## Films with (001) faces: electron affinity, ionisation energy and band gap

The following table gives electron affinity, ionisation energy and band gap for 8 films with (001) faces. These are calculated values, obtained with GPAW at the HSE06@PBE level. Before these calculations, all structures had been relaxed using r2SCAN.

```
crystal	crystal structure	film	electron affinity (eV)	ionisation energy (eV)	band gap (eV)
RbF(001)	rock salt	11.5 Å	0.7	7.451	6.79
MgO(001)	rock salt	8.4 Å	1.3	6.501	5.16
KHgSe(001)	C2/m	14.5 Å	2.3	3.658	1.39
ZrO2(001)	P2_1/c	10.3 Å	2.8	8.240	5.45
NaSbO2(001)	C2/c	6.6 Å	2.9	5.516	2.66
InI(001)	Cmcm	7.0 Å	3.2	5.686	2.52
SiGe2(001)	C2/c	9.7 Å, H-capped	3.3	4.873	1.59
AlAs(001)	Pa-3	13.9 Å	3.9	5.652	1.73
```

There is a general tendency for the ionisation energy to be higher where the band gap is larger. Compare RbF(001) with ZrO2(001): band gap 6.79 eV against 5.45 eV, ionisation energy 7.451 eV against 8.240 eV. Here the larger band gap comes with a lower ionisation energy, contrary to the tendency. The band gap ranges from 1.39 eV for KHgSe(001) to 6.79 eV for RbF(001).